### Calculated lattice parameter b, formation energy and lattice parameter c of crystals of space group Pnma that contain palladium

The following table gives calculated values for the lattice parameter b, formation energy and lattice parameter c of 6 crystals of space group Pnma that contain palladium. The calculations were carried out in GPAW with PBEsol.

| crystal | b (Å) | formation energy (eV/atom) | c (Å) |
|---|---|---|---|
| PdGe | 3.57 | -0.52 | 6.20 |
| HfPdSi | 3.86 | -1.02 | 7.53 |
| PdSn | 3.93 | -0.58 | 6.30 |
| GaPd2 | 4.05 | -0.67 | 7.78 |
| Pd2Si | 3.70 | -0.74 | 7.30 |
| PdSi | 3.46 | -0.61 | 6.08 |

Broadly speaking, the lattice parameter b increases with the lattice parameter c in this set, so that a larger lattice parameter c generally means a larger lattice parameter b. The tendency does not hold for every pair. Compare HfPdSi and PdSn: HfPdSi has the larger lattice parameter c (7.53 Å against 6.30 Å), while its lattice parameter b is smaller (3.86 Å against 3.93 Å). Of the crystals in the table, GaPd2 has the largest lattice parameter b, 4.05 Å, and PdSi has the smallest, 3.46 Å.